For 16 crystals of space group P3m1, the transverse speed of sound, minimum optical phonon frequency and maximum zone-centre phonon frequency without LO shift were calculated with PET-MAD-S 1.6 using UPET 0.3.1, and the results are given below.

```
crystal       transverse speed of sound (km/s)  min. optical phonon at Γ (cm⁻¹)  max. phonon at Γ, no LO shift (cm⁻¹)
Zn5CdTe5S                                  2.0                             24.3                                 303.3
In4Sb2AsP                                  2.1                             32.3                                 302.3
Cu4TeSeS2                                  1.7                             34.5                                 333.7
Zn2BeS3                                    3.4                             70.9                                 606.7
CsRbHfF6                                   1.6                             51.0                                 567.2
Zn2CdHg3S6                                 1.7                             18.9                                 328.2
Si4GeC5                                    6.7                            133.7                                 905.2
MgCuSe2                                    1.8                             56.9                                 292.3
CuAgIrRu                                   2.5                             57.6                                 254.9
TaV2CN2                                    4.9                            157.8                                 723.0
Zn6TeSe3S2                                 2.4                             32.7                                 325.2
Ti3NbAl2N2                                 4.8                            101.0                                 596.5
Y3ScIn4B4N12                               3.0                             67.4                                1056.6
Al6SbAs3N2                                 2.8                             44.8                                 726.3
AlGaIn4Sb6                                 2.0                             23.1                                 309.7
Zr2HfCN2                                   4.0                            114.5                                 565.8
```

Across the table, the transverse speed of sound tends to be higher in crystals whose minimum optical phonon frequency is higher. The tendency does not hold for CsRbHfF6 and Zn5CdTe5S. Although the minimum optical phonon frequency of CsRbHfF6, 51.0 cm⁻¹, is higher than that of Zn5CdTe5S, 24.3 cm⁻¹, its transverse speed of sound of 1.6 km/s is lower than the 2.0 km/s of Zn5CdTe5S. The highest transverse speed of sound in the table belongs to Si4GeC5, at 6.7 km/s, and the lowest to CsRbHfF6, at 1.6 km/s.